### Minimum direct gaps across crystals that contain bismuth

This section reports the minimum direct gaps of 7 crystals that contain bismuth. The values were computed at the optB88-vdW level using SIESTA. The geometries used here come from an earlier relaxation with PBEsol. The column of mean atomic masses is derived from the formula, not from the calculations.

```
crystal     structure  minimum direct gap (eV)  mean atomic mass (u)
LiBiTeSe       Pmn2_1                     1.01                   106
Bi2SeO2        I4/mmm                     1.50                   106
K2BiPCO7       P2_1/m                     3.98                    37
Cs2LiBiCl6      Fm-3m                     3.94                    69
Sn2Bi2O7        Fd-3m                     2.96                    70
InBiS3         P2_1/m                     1.51                    84
AlBiO3            R3c                     3.02                    57
```

Crystals with a higher mean atomic mass tend to have a smaller minimum direct gap. Cs2LiBiCl6 and AlBiO3 run against this tendency. Cs2LiBiCl6 has the higher mean atomic mass (69 u against 57 u), yet its minimum direct gap is larger (3.94 eV against 3.02 eV). The minimum direct gap ranges from 1.01 eV for LiBiTeSe to 3.98 eV for K2BiPCO7.